For 8 point defects in crystals that contain silicon, the density of states near the Fermi level and defect formation energy were computed with PBEsol, using SIESTA. The results are given in the table.

```
crystal,crystal structure,defect,DOS within 0.4 eV of the Fermi level (states/eV per atom),defect formation energy (eV)
Si3GeC2,P3m1,"Ge vacancy, cell of 23 atoms",0.208,-1.261
Si2GeC,P3m1,"C vacancy, +2% biaxial strain in the (0001) plane, cell of 35 atoms",0.176,-1.147
CoNi2Si6,Immm,"Co-on-Ni antisite, cell of 36 atoms",0.170,-0.497
MoSiGe,I4mm,"Ge-on-Si antisite, cell of 27 atoms",0.182,0.594
Ti3TaSi8,Cm,"Si vacancy (site 1 of 6), cell of 23 atoms",0.289,0.639
WMoSi2C4,P3m1,"C vacancy (next to 3 Mo and 1 Si), cell of 31 atoms",0.317,0.773
TiTaSi4,Amm2,"Ta-on-Ti antisite, cell of 30 atoms",0.415,1.034
WSiC2,P3m1,"C-on-W antisite (site 2 of 2), −0.5% biaxial strain in the (0001) plane, cell of 32 atoms",0.298,1.838
```

The density of states near the Fermi level and the defect formation energy tend to go together in this table: a higher density of states near the Fermi level usually comes with a higher defect formation energy. Compare the Ge vacancy in Si3GeC2 with the Co-on-Ni antisite in CoNi2Si6. Although the Ge vacancy in Si3GeC2 has the higher density of states near the Fermi level (0.208 states/eV per atom versus 0.170 states/eV per atom), its defect formation energy of -1.261 eV is lower than the -0.497 eV of the Co-on-Ni antisite in CoNi2Si6. Of all the crystals listed, the Ta-on-Ti antisite in TiTaSi4 has the highest density of states near the Fermi level, at 0.415 states/eV per atom. The lowest value belongs to the Co-on-Ni antisite in CoNi2Si6, at 0.170 states/eV per atom. Each defect is neutral, and its energy is taken relative to the pure elements with which atoms are exchanged.